For 10 crystals that contain cadmium, this entry gives volume per atom and band gap as obtained from HSEsol calculations in the unnamed plane-wave code. Mean atomic masses in the table come directly from the formulas, not from the calculations.

| crystal | structure | mean atomic mass (u) | volume per atom (Å³) | band gap (eV) |
|---|---|---|---|---|
| CdPb3Se4 | Pm-3m | 131.2 | 26.854 | 0.00 |
| Cd3PbSe4 | Pm-3m | 107.5 | 23.688 | 0.00 |
| CdPbS2 | P4/mmm | 95.9 | 22.683 | 0.00 |
| CdSe | rock salt | 95.7 | 22.148 | 0.23 |
| Y3CdN | Pm-3m | 78.6 | 21.871 | 0.00 |
| CdSnS2 | P4/mmm | 73.8 | 21.494 | 0.00 |
| CdS | rock salt | 72.2 | 19.573 | 1.10 |
| GaCdCuS3 | Cm | 57.0 | 20.269 | 1.54 |
| ZnGa2CdCu2S6 | P1 | 53.1 | 19.443 | 1.69 |
| MgCdS2 | P4/mmm | 50.2 | 18.591 | 1.08 |

The 6 crystals that contain sulfur have a mean band gap of 0.90 eV. The others average 0.06 eV. Crystals with a higher mean atomic mass tend to have a smaller band gap. CdSe runs against this tendency: its mean atomic mass of 95.7 u is higher than that of CdSnS2 (73.8 u), yet its band gap, 0.23 eV, is larger than the 0.00 eV of CdSnS2.